For 11 crystals that contain mercury, the longitudinal speed of sound and density were calculated with PET-OMAD-S. The calculations were performed with UPET 0.3.1, and the results are collected in the table. The mean atomic mass is not a calculated quantity. It follows directly from the chemical formula.

| crystal | longitudinal speed of sound (km/s) | mean atomic mass (u) | density (g/cm³) |
|---|---|---|---|
| Ti3Hg (Cu3Au type) | 4.45 | 86 | 8.445 |
| HgSnAsN (P3m1) | 3.64 | 102 | 7.664 |
| ZnHg3Te4 (P-43m) | 2.88 | 147 | 7.440 |
| Mg2HgO3 (I4/mmm) | 5.33 | 50 | 7.191 |
| NaSc2HgTe4 (P4/mmm) | 3.62 | 103 | 6.470 |
| Cd5HgTe6 (P31m) | 3.04 | 127 | 6.162 |
| BeHgS2 (R3m) | 4.29 | 68 | 5.942 |
| MgCd2Hg3S6 (Cm) | 3.68 | 87 | 5.865 |
| Zn3HgSe2S2 (P3m1) | 4.09 | 77 | 5.792 |
| MgCdHgSe3 (P3m1) | 3.38 | 96 | 5.740 |
| MgHgS2 (P-4m2) | 3.94 | 72 | 5.040 |

In general, a higher longitudinal speed of sound is accompanied by a lower mean atomic mass. One deviation from the trend is found when Ti3Hg is compared with MgHgS2: with a higher longitudinal speed of sound (4.45 km/s against 3.94 km/s), Ti3Hg nevertheless has a mean atomic mass that is higher (86 u against 72 u). Averaged over the 3 crystals that contain tellurium, the longitudinal speed of sound is 3.18 km/s. For the other crystals, the average is 4.10 km/s.